Calculations with PBE+D3(BJ) in CP2K gave the Poisson's ratio and elastic constant C44 listed here for 13 crystals that contain arsenic.

```
crystal                Poisson's ratio  C44 (GPa)
Sr3BiAs (Pm-3m)                  0.219         13
CaAgAs (P6_3/mmc)                0.267         30
CdSnAs2 (I-42d)                  0.311         31
AlAs (wurtzite)                  0.268         32
Al3AsP2 (P3m1)                   0.262         41
AlAs (Pa-3)                      0.244         46
GaBSbAs (R3m)                    0.213         47
LiZnAs (half-Heusler)            0.201         52
AlAs (zinc blende)               0.260         54
Al4As3P (P-4m2)                  0.261         56
AlBAs2 (P-4m2)                   0.216         76
B2SbAs (P-4m2)                   0.153        123
BAs (zinc blende)                0.136        152
```

- The lowest Poisson's ratio in the table belonged to BAs (0.136), the highest to CdSnAs2 (0.311).
- Crystals with a higher elastic constant C44 mostly had a lower Poisson's ratio.
- A counterexample was Al3AsP2 compared with Sr3BiAs. Its elastic constant C44 of 41 GPa exceeded the 13 GPa of Sr3BiAs, but its Poisson's ratio of 0.262 was higher than the 0.219 of Sr3BiAs.
- Averaged over the 4 crystals that contain boron, the Poisson's ratio was 0.179, compared with 0.255 for the others.